Calculated density, mean nearest-neighbour distance and formation energy of crystals that contain nickel

We list 16 crystals that contain nickel in the table below. Each row shows the density, mean nearest-neighbour distance and formation energy of one crystal. These values were computed with SevenNet-l3i5 in SevenNet.

```
crystal       structure  density (g/cm³)  mean nearest-neighbour distance (Å)  formation energy (eV/atom)
Al3NiPt            P3m1             7.40                                2.503                      −0.838
HfTiNiSi2         I-4m2             7.50                                2.492                      −0.677
Al4CoNi2Cu         Pmmm             5.90                                2.496                      −0.564
TiNiSi2          Pmn2_1             5.09                                2.433                      −0.550
CoNiRuSi6          P3m1             5.24                                2.316                      −0.429
Al4Co3Ni2Ru3       P2/m             7.91                                2.487                      −0.396
Ni3SnPbS2          R-3m             7.66                                2.356                      −0.381
NiTe2         CdI2 type             7.53                                2.598                      −0.235
In2Ni            I4/mcm             8.54                                2.725                      −0.163
Zn2Ni2AsP          P4mm             7.19                                2.421                      −0.113
Ni4PtGe           P-6m2            11.28                                2.409                      −0.082
InNiAu         P6_3/mmc            12.34                                2.679                      −0.076
In4Ni            I4/mmm             7.61                                2.896                      −0.029
Mn3In4Ni8Re       Pm-3m             9.54                                2.608                      −0.006
Ni2Pt7Ir             Cm            18.87                                2.669                       0.065
CoNi3W8           Pm-3m            14.75                                2.491                       0.660
```

- Where the formation energy is higher, the density is usually higher too.
- Zn2Ni2AsP and Al4Co3Ni2Ru3 go against this tendency. The formation energy of Zn2Ni2AsP is higher, at −0.113 eV/atom against −0.396 eV/atom. Yet its density is lower, at 7.19 g/cm³ against 7.91 g/cm³.
- The comparison of TiNiSi2 with Al3NiPt also runs against the tendency. The formation energy is −0.550 eV/atom for TiNiSi2 and −0.838 eV/atom for Al3NiPt, so it is higher for TiNiSi2. The density is 5.09 g/cm³ for TiNiSi2 and 7.40 g/cm³ for Al3NiPt, so it is lower for TiNiSi2.
- Of the crystals in the table, 3 contain platinum. For these, the density averages 12.52 g/cm³. For the rest, it averages 8.22 g/cm³.